This table holds calculated density and volume per atom for 12 crystals of space group P6_3/mmc. The calculations used PBEsol and were run in VASP. The mean atomic mass column is derived from the formulas, not from the calculations.

```json
[
  {"crystal": "Ti3AlC2", "density (g/cm³)": 4.33, "volume per atom (Å³)": 12.43, "mean atomic mass (u)": 32.4},
  {"crystal": "BaH2", "density (g/cm³)": 4.69, "volume per atom (Å³)": 16.43, "mean atomic mass (u)": 46.4},
  {"crystal": "Ga2AsP", "density (g/cm³)": 5.78, "volume per atom (Å³)": 17.63, "mean atomic mass (u)": 61.3},
  {"crystal": "Fe2Ge", "density (g/cm³)": 8.72, "volume per atom (Å³)": 11.70, "mean atomic mass (u)": 61.4},
  {"crystal": "CdS", "density (g/cm³)": 5.07, "volume per atom (Å³)": 23.65, "mean atomic mass (u)": 72.2},
  {"crystal": "KI", "density (g/cm³)": 2.55, "volume per atom (Å³)": 54.01, "mean atomic mass (u)": 83.0},
  {"crystal": "CdSe", "density (g/cm³)": 5.91, "volume per atom (Å³)": 26.90, "mean atomic mass (u)": 95.7},
  {"crystal": "GaSn3", "density (g/cm³)": 7.23, "volume per atom (Å³)": 24.44, "mean atomic mass (u)": 106.5},
  {"crystal": "BBi", "density (g/cm³)": 8.94, "volume per atom (Å³)": 20.41, "mean atomic mass (u)": 109.9},
  {"crystal": "In2Sb", "density (g/cm³)": 7.40, "volume per atom (Å³)": 26.28, "mean atomic mass (u)": 117.1},
  {"crystal": "CdTe", "density (g/cm³)": 6.05, "volume per atom (Å³)": 32.94, "mean atomic mass (u)": 120.0},
  {"crystal": "Pb", "density (g/cm³)": 11.50, "volume per atom (Å³)": 29.91, "mean atomic mass (u)": 207.2}
]
```

The mean atomic mass and the density tend to move together in this set: crystals with a higher mean atomic mass usually have a higher density. An exception to this is KI. Its mean atomic mass (83.0 u) is higher than that of Ga2AsP (61.3 u), yet its density (2.55 g/cm³) is lower than the 5.78 g/cm³ of Ga2AsP.

I find KI to be less dense than Ga2AsP although its atoms are heavier on average. The larger volume per atom accounts for this: 54.01 Å³ for KI and 17.63 Å³ for Ga2AsP. The same kind of exception appears when I compare CdSe with Fe2Ge. The mean atomic mass of CdSe is 95.7 u and that of Fe2Ge is 61.4 u, so CdSe has the higher mean atomic mass. Even so, the density of CdSe (5.91 g/cm³) is lower than that of Fe2Ge (8.72 g/cm³). The volume per atom of CdSe is 26.90 Å³, while that of Fe2Ge is 11.70 Å³. This difference is why CdSe is less dense despite its heavier atoms. At the top of the density range is Pb with 11.50 g/cm³, and at the bottom is KI with 2.55 g/cm³.